### Band gaps across a set of crystals that contain gallium

None of the values in this table are measured. The band gaps of these 11 crystals that contain gallium come from LDA calculations carried out in Elk. Before these calculations, the structures had been relaxed with PBE+D3(BJ), which is not the method used for the values here. The mean atomic mass follows from the formula of each crystal and was not calculated.

\begin{tabular}{lrrr}
\hline
crystal & structure & mean atomic mass (u) & band gap (eV) \\
\hline
GaCuCl4 & P2/m & 45.8 & 0.623 \\
AlGaSeS & P3m1 & 51.9 & 1.116 \\
Ga4SeS3 & P3m1 & 56.8 & 1.142 \\
Ga2SeS & P-6m2 & 62.6 & 0.791 \\
GaSe & NiAs type & 74.3 & 0.000 \\
GaSe & P6\_3/mmc & 74.3 & 0.617 \\
GaCuBr4 & P2/m & 75.5 & 0.245 \\
GaInSe2 & P6\_3mc & 85.6 & 0.186 \\
GaInSe2 & P-6m2 & 85.6 & 0.209 \\
GaCuSb2Se5 & P3m1 & 85.7 & 0.000 \\
GaCuI4 & P2/m & 106.8 & 0.000 \\
\hline
\end{tabular}

Consider GaCuCl4 0.623 eV, GaCuBr4 0.245 eV, GaCuI4 0.000 eV. One element is replaced by the next one down its group each time, and each time the band gap goes down. Compare mean atomic mass and band gap and you find that the higher the mean atomic mass, the smaller the band gap, in most but not all cases. GaInSe2 (P-6m2) and GaSe (NiAs type) run against this: GaInSe2 (P-6m2) has the higher mean atomic mass (85.6 u against 74.3 u), yet its band gap is larger (0.209 eV against 0.000 eV).

As a rule, band gaps from LDA are smaller than those found by measurement.